## Table of bulk modulus, band gap and density: crystals of 5 elements

The table below lists the bulk modulus, band gap and density of 15 crystals of 5 elements, all calculated with PBEsol in the unnamed code.

| crystal | bulk modulus (GPa) | band gap (eV) | density (g/cm³) |
|---|---|---|---|
| Mg3Zn2CdSe3S3 (P31m) | 58.29 | 1.74 | 3.841 |
| KNaY4Cu2S8 (Amm2) | 57.59 | 0.85 | 3.880 |
| Cs3Rb3I2BrCl3 (Cmm2) | 15.96 | 3.83 | 4.177 |
| AlGaInAsP2 (Cm) | 73.48 | 0.96 | 4.251 |
| Cs2LiGaHF5 (Cm) | 23.62 | 5.66 | 4.349 |
| Li2ZnGeTe2Se2 (P1) | 32.83 | 1.29 | 4.530 |
| Al2B4Sb2As3P (Cm) | 98.51 | 0.39 | 4.669 |
| Mg3ZnSiSnO8 (R3m) | 161.48 | 2.25 | 4.674 |
| ZnBe2CdTe3Se (Cm) | 55.37 | 1.57 | 5.532 |
| AlGaIn2Sn8P4 (P-6m2) | 54.88 | 0.00 | 6.211 |
| Ga4In4Bi3SbAs4 (R3m) | 48.97 | 0.00 | 6.287 |
| Ba4ZrHfPb2O12 (I4/mmm) | 142.55 | 0.55 | 7.879 |
| Ti2Al2RhIrRu2 (I4mm) | 231.12 | 0.00 | 9.749 |
| Ti3Al3CoIr2Ru3 (Imm2) | 236.36 | 0.00 | 9.994 |
| MnCoNi4Pt2Mo8 (I4/mmm) | 275.32 | 0.00 | 11.767 |

Grouping the rows helps here: the crystals that contain aluminium, 5 in all, have a mean band gap of 0.27 eV, and the others have a mean of 1.77 eV. Looking at band gap and density side by side, most crystals with a larger band gap show a lower density. One exception is Mg3ZnSiSnO8. Its band gap is larger than that of KNaY4Cu2S8 (2.25 eV against 0.85 eV), yet its density is higher (4.674 g/cm³ against 3.880 g/cm³). As is usual for PBEsol, the calculated band gaps are likely somewhat smaller than measured ones.